**Point defects in crystals that contain antimony: maximum gap near the Fermi level, maximum shift of a host atom and outward shift of the neighbours**

Using PBEsol in VASP 6.6.1, we calculated the maximum gap near the Fermi level, maximum shift of a host atom and outward shift of the neighbours of 12 point defects in crystals that contain antimony, and the results are listed below.

| crystal | crystal structure | defect | max. gap near the Fermi level (eV) | max. shift of a host atom (Å) | mean outward shift of neighbours (Å) |
|---|---|---|---|---|---|
| Li6SbAsO8 | P2 | O vacancy (next to 1 As), cell of 31 atoms | 2.670 | 0.386 | -0.074 |
| Al3InSb4 | Amm2 | Al-on-In antisite, cell of 32 atoms | 0.901 | 0.118 | -0.114 |
| BiSbSe3 | – | Sb vacancy, sheet, cell of 34 atoms | 0.815 | 0.186 | 0.040 |
| Ag3SbS3 | R3c | Ag-on-Sb antisite, cell of 28 atoms | 0.787 | 0.287 | -0.018 |
| Al2InSb3 | I-4m2 | In-on-Al antisite, cell of 30 atoms | 0.742 | 0.124 | 0.121 |
| Al5GaSb6 | Pm | Al vacancy (site 4 of 5), cell of 23 atoms | 0.543 | 0.350 | -0.273 |
| BiSbTe2Se | – | Se-on-Sb antisite (next to 1 Se and 5 Te), sheet, cell of 20 atoms | 0.347 | 0.771 | 0.056 |
| Bi3SbTe6 | – | Te-on-Bi antisite (site 3 of 3), sheet, cell of 20 atoms | 0.286 | 0.420 | 0.017 |
| Al2GaSb2As | Imm2 | Al vacancy, cell of 29 atoms | 0.271 | 0.460 | -0.377 |
| Ge2Sb4Te5Se3 | – | Te vacancy (site 1 of 5), sheet, cell of 27 atoms | 0.260 | 0.259 | -0.058 |
| K3Sb | Fm-3m | Sb vacancy, cell of 31 atoms | 0.243 | 0.302 | -0.038 |
| LuNiSb | half-Heusler | Lu vacancy, cell of 23 atoms | 0.227 | 0.060 | -0.019 |

Of all entries, the O vacancy in Li6SbAsO8 has the largest maximum gap near the Fermi level at 2.670 eV, and the Lu vacancy in LuNiSb has the smallest maximum gap near the Fermi level at 0.227 eV. For these crystals, maximum gap near the Fermi level and maximum shift of a host atom do not follow each other in any clear way.